### Calculated net spin moment per atom and band gap of films that contain oxygen

Here we look at 8 films that contain oxygen. Their net spin moment per atom and band gap, given in the table, come from calculations with HSEsol carried out in the unnamed plane-wave code. Before these calculations, the structures were relaxed with PBEsol, a different method.

<table>
<tr><th>crystal</th><th>crystal structure</th><th>film</th><th>net moment per atom (μB)</th><th>band gap (eV)</th></tr>
<tr><td>GdNbO4(001)</td><td>I4_1/a</td><td>11.0 Å</td><td>1.2</td><td>5.22</td></tr>
<tr><td>Sr2Fe2Se2OF2(100)</td><td>I4/mmm</td><td>4.0 Å</td><td>0.9</td><td>1.77</td></tr>
<tr><td>MoO2(111)</td><td>–</td><td>8 Å, O at the surface</td><td>0.7</td><td>2.23</td></tr>
<tr><td>La2Co2Se2O3(100)</td><td>I4/mmm</td><td>4.0 Å</td><td>0.5</td><td>0.00</td></tr>
<tr><td>NiWO4(001)</td><td>P2/c</td><td>7.3 Å</td><td>0.3</td><td>3.10</td></tr>
<tr><td>VO2(100)</td><td>rutile</td><td>11.3 Å</td><td>0.3</td><td>0.00</td></tr>
<tr><td>Ti9Se4O14(110)</td><td>–</td><td>12 Å, Se at the surface</td><td>0.1</td><td>0.00</td></tr>
<tr><td>Ti2Nb2SO7(100)</td><td>–</td><td>13 Å, S at the surface</td><td>0.1</td><td>0.00</td></tr>
</table>

There is a general tendency for the net spin moment per atom to be larger in crystals whose band gap is larger, even if not every pair follows it. A case that runs against it is NiWO4(001), whose band gap of 3.10 eV exceeds the 1.77 eV of Sr2Fe2Se2OF2(100), while its net spin moment per atom of 0.3 μB is smaller than the value for Sr2Fe2Se2OF2(100), 0.9 μB.